**Crystals that contain germanium: effective electron mass, minimum direct gap and effective hole mass**

Here you find 9 crystals that contain germanium with their effective electron mass, minimum direct gap and effective hole mass, all calculated with LDA using VASP. For the structures themselves I relied on a prior relaxation with PBEsol.

| crystal | structure | electron mass (mₑ) | minimum direct gap (eV) | hole mass (mₑ) |
|---|---|---|---|---|
| MgCdGeSnO6 | R3 | 0.2 | 1.660 | 1.97 |
| Si9Ge | Cm | 0.3 | 0.823 | 0.21 |
| Si2Ge3SnN8 | Pm | 0.3 | 2.284 | 1.42 |
| Y2GeS4 | I-4m2 | 0.4 | 1.332 | 0.51 |
| Si3Ge3N8 | Pm | 0.4 | 3.321 | 1.23 |
| Na2GeO3 | Cmc2_1 | 0.4 | 3.228 | 3.28 |
| Ti2Pt2SiGe | R3m | 0.5 | 1.152 | 0.70 |
| SiGe2CN4O2 | P1 | 0.6 | 3.862 | 1.58 |
| Ti2NiPtGe2 | R3m | 2.5 | 1.201 | 1.04 |

As a rule, where the minimum direct gap is larger, the effective hole mass is larger too. Not every pair fits. The effective hole mass of Si3Ge3N8 is smaller than that of MgCdGeSnO6 (1.23 mₑ against 1.97 mₑ), although the minimum direct gap of Si3Ge3N8 is larger (3.321 eV against 1.660 eV). The minimum direct gap ranges from 0.823 eV for Si9Ge up to 3.862 eV for SiGe2CN4O2.